Films with (110) faces with their calculated mean nearest-neighbour distance, minimum direct gap and ionisation energy

The mean nearest-neighbour distance, minimum direct gap and ionisation energy of 14 films with (110) faces are collected here. Each value is the result of a calculation with PBEsol in VASP 6.6.1.

```
crystal,crystal structure,film,mean nearest-neighbour distance (Å),minimum direct gap (eV),ionisation energy (eV)
RbCl(110),CsCl type,8.2 Å,3.337,4.2,5.458
Li3Sb(110),Fm-3m,11.5 Å,2.717,0.9,4.001
AlSb(110),–,"9 Å, Sb at the surface",2.658,1.1,4.871
HgSe(110),zinc blende,6.5 Å,2.610,0.7,5.271
In2Se3(110),Imm2,3.9 Å,2.514,1.9,5.696
AlAgSe2(110),I-42d,10.4 Å,2.418,1.7,5.810
AlAs(110),zinc blende,4.0 Å,2.398,2.1,5.660
ZnSe(110),zinc blende,6.1 Å,2.397,2.0,5.674
MgSiAs2(110),I-42d,10.5 Å,2.392,0.9,5.206
AlAgS2(110),I-42d,4.0 Å,2.264,3.0,6.328
BeSiAs2(110),I-42d,7.5 Å,2.251,1.0,5.196
ZnCl2(110),I-42d,7.8 Å,2.200,3.8,7.648
Al5In2N7(110),–,"11 Å, In at the surface",1.908,0.4,4.602
HfTiO4(110),I4_1md,7.1 Å,1.904,2.6,7.609
```

The ionisation energy is highest for ZnCl2(110), at 7.648 eV, and lowest for Li3Sb(110), at 4.001 eV. The ionisation energy mostly follows the minimum direct gap. A larger minimum direct gap usually comes with a higher ionisation energy. RbCl(110) and AlAgSe2(110) go against this. Although RbCl(110) has the larger minimum direct gap of the two (4.2 eV and 1.7 eV), its ionisation energy of 5.458 eV is lower than the 5.810 eV of AlAgSe2(110).